This entry records density of states near the Fermi level and basal-plane Drude plasma energy for 10 crystals that contain boron. None of the values are measured: each comes from a PBEsol calculation in the unnamed code.

| crystal | DOS within 0.2 eV of the Fermi level (states/eV per atom) | basal-plane Drude plasma energy (eV) |
|---|---|---|
| VB2 (R-3m) | 0.2 | 1.7 |
| LuNi2B2C (I4/mmm) | 0.5 | 4.7 |
| YB2 (I4/mmm) | 0.6 | 4.8 |
| IrB2 (P6_3/mmc) | 0.4 | 5.0 |
| Ta2B (CdI2 type) | 0.7 | 5.4 |
| ZrVB2 (P4/mmm) | 0.4 | 5.8 |
| WB2 (R-3m) | 0.3 | 6.1 |
| HfNbB2 (R-3m) | 0.4 | 6.1 |
| ReB2 (R-3m) | 0.3 | 6.4 |
| MoB (WC type) | 0.9 | 6.4 |

Of the crystals listed, MoB has the highest density of states near the Fermi level, at 0.9 states/eV per atom, whilst VB2 has the lowest, at 0.2 states/eV per atom. Density of states near the Fermi level and basal-plane Drude plasma energy do not appear to be connected in any clear way across these crystals.